### Elastic constant C44, lattice parameter a, elastic constant C11 and elastic constant C13 of crystals of space group R3m that contain selenium

For 8 crystals of space group R3m that contain selenium, the elastic constant C44, lattice parameter a, elastic constant C11 and elastic constant C13 were calculated with PBEsol+D3(BJ) using SIESTA, and the results are collected below.

| crystal | C44 (GPa) | a (Å) | C11 (GPa) | C13 (GPa) |
|---|---|---|---|---|
| Al2SeS | 12.75 | 3.615 | 105.38 | 14 |
| GaInSe2 | 16.35 | 3.861 | 81.19 | 18 |
| In2SeS | 14.38 | 3.924 | 73.16 | 20 |
| ZnAlAsSe | 28.10 | 3.992 | 120.32 | 40 |
| InSe | 14.12 | 4.003 | 68.64 | 20 |
| AlHgAsSe | 21.96 | 4.107 | 98.66 | 48 |
| MgCd3Se2S2 | 12.35 | 4.158 | 85.02 | 45 |
| MgHg3Se2S2 | 8.39 | 4.198 | 78.98 | 48 |

Looking at the lattice parameter a, Al2SeS is at the low end of the table with 3.615 Å and MgHg3Se2S2 at the high end with 4.198 Å. A larger lattice parameter a tends to come with a higher elastic constant C13 in this table. InSe and ZnAlAsSe go against this: InSe has a lattice parameter a of 4.003 Å and ZnAlAsSe one of 3.992 Å, but the elastic constant C13 is 20 GPa for InSe and 40 GPa for ZnAlAsSe, so that of InSe is lower. Although the lattice parameter a is almost the same for ZnAlAsSe and InSe, at 3.992 Å and 4.003 Å, the elastic constant C13 differs clearly: 40 GPa against 20 GPa.